In the following table I have gathered the minimum direct gaps of 13 crystals that contain antimony, which were obtained from LDA calculations carried out in Quantum ESPRESSO 7.5. All calculations were done on structures that had previously been relaxed with PBEsol. The column for mean atomic mass follows from the formula alone and is therefore not a calculated result.

| crystal | structure | mean atomic mass (u) | minimum direct gap (eV) |
|---|---|---|---|
| KSbO3 | R-3 | 42 | 2.950 |
| SrCaSb4O12 | P-31m | 45 | 2.935 |
| Rb3Sb2Cl9 | P321 | 58 | 2.315 |
| LaIn2SbO6 | P-3m1 | 59 | 2.305 |
| NaSbO2 | P4mm | 44 | 1.379 |
| Al3SbAs2 | Imm2 | 59 | 1.035 |
| K4BeSb2 | R-3m | 58 | 0.957 |
| VFeSb | half-Heusler | 76 | 0.940 |
| TaSbO4 | Cmmm | 61 | 0.910 |
| Al4Ga4SbP7 | Pm | 45 | 0.451 |
| InAlSb2 | R3m | 96 | 0.238 |
| Al4Ga4SbAs7 | Pm | 65 | 0.231 |
| AlIn2SbP2 | Imm2 | 73 | 0.224 |

The two ends of the range of minimum direct gap are KSbO3, with the largest minimum direct gap of 2.950 eV, and AlIn2SbP2, with the smallest minimum direct gap of 0.224 eV. The minimum direct gap and the mean atomic mass appear to be inversely linked, since a larger minimum direct gap generally comes with a lower mean atomic mass in this set.

Not all crystals fit this pattern, as the case of LaIn2SbO6 and Al4Ga4SbP7 shows: the minimum direct gap of LaIn2SbO6 is larger (2.305 eV against 0.451 eV), while its mean atomic mass is higher (59 u against 45 u). A mean minimum direct gap of 0.436 eV is found for the 5 crystals that contain aluminium, against 1.836 eV for all the others.